We calculate the density of states near the Fermi level and work function of 7 films with (110) faces that contain cobalt with HSE06, using the unnamed code, and collect the values in the table below. A relaxation with PBEsol precedes these calculations and supplies the crystal structures.

| crystal | crystal structure | film | DOS within 0.2 eV of the Fermi level (states/eV per atom) | work function (eV) |
|---|---|---|---|---|
| Ta10CoRuW8(110) | – | 9 Å, Co at the surface | 0.614 | 4.853 |
| Ta5CoMo4(110) | – | 9 Å, Co at the surface | 0.614 | 4.789 |
| Ta10CoNiMo8(110) | – | 9 Å, Ni at the surface | 0.556 | 4.772 |
| Ta10CoPtMo8(110) | – | 9 Å, Pt at the surface | 0.529 | 4.830 |
| Al2GaCo3(110) | P4/mmm | 6.0 Å | 0.373 | 4.696 |
| Mn2GaCo(110) | F-43m | 4.0 Å | 0.330 | 3.891 |
| Al4GaCo5(110) | P4/mmm | 8.0 Å | 0.324 | 4.713 |

Ranking the crystals by density of states near the Fermi level and by work function gives broadly similar orders, with a higher density of states near the Fermi level usually meaning a larger work function. Counter to this tendency, the work function of Ta5CoMo4(110) (4.789 eV) is smaller than that of Ta10CoPtMo8(110) (4.830 eV), even though the density of states near the Fermi level of Ta5CoMo4(110) is higher (0.614 states/eV per atom vs 0.529 states/eV per atom).